## On the density, bulk modulus, transverse speed of sound and Poisson's ratio of crystals of space group P-6m2

The table below lists the density, bulk modulus, transverse speed of sound and Poisson's ratio of 13 crystals of space group P-6m2, all calculated at the PBEsol level with the unnamed code.

| crystal | density (g/cm³) | bulk modulus (GPa) | transverse speed of sound (km/s) | Poisson's ratio |
|---|---|---|---|---|
| TaW2Mo2C5 | 12.8 | 371.71 | 4.4 | 0.2329 |
| Ta2NbN3 | 12.9 | 355.01 | 4.4 | 0.2164 |
| RhRu3 | 12.6 | 333.06 | 3.9 | 0.2630 |
| PtRu5 | 14.2 | 332.76 | 3.5 | 0.2811 |
| CuRu5 | 12.0 | 298.04 | 3.6 | 0.2812 |
| TiCo6W | 11.0 | 277.51 | 3.6 | 0.2777 |
| TiNbCo6 | 9.1 | 250.29 | 3.7 | 0.2887 |
| LuSc2AlO6 | 5.4 | 174.94 | 3.5 | 0.3319 |
| InAg2Au | 12.0 | 104.10 | 1.5 | 0.3831 |
| BaSrO2 | 5.9 | 82.54 | 2.5 | 0.3005 |
| LaYAl6 | 4.0 | 71.16 | 3.3 | 0.2433 |
| LaSc7 | 3.8 | 50.14 | 2.7 | 0.2673 |
| RbKBa6 | 3.1 | 6.99 | 1.0 | 0.2992 |

Of the crystals in the table, TaW2Mo2C5 has the highest bulk modulus, at 371.71 GPa, and RbKBa6 the lowest, at 6.99 GPa. On the whole, crystals with a higher bulk modulus also have a higher density, though the tendency is not without exceptions. Compare TaW2Mo2C5 with PtRu5: the bulk modulus is higher for TaW2Mo2C5 (371.71 GPa, against 332.76 GPa), whereas the density is lower (12.8 g/cm³, against 14.2 g/cm³). Those crystals that contain ruthenium, 3 in number, average 321.29 GPa in bulk modulus, whereas the rest average 174.44 GPa.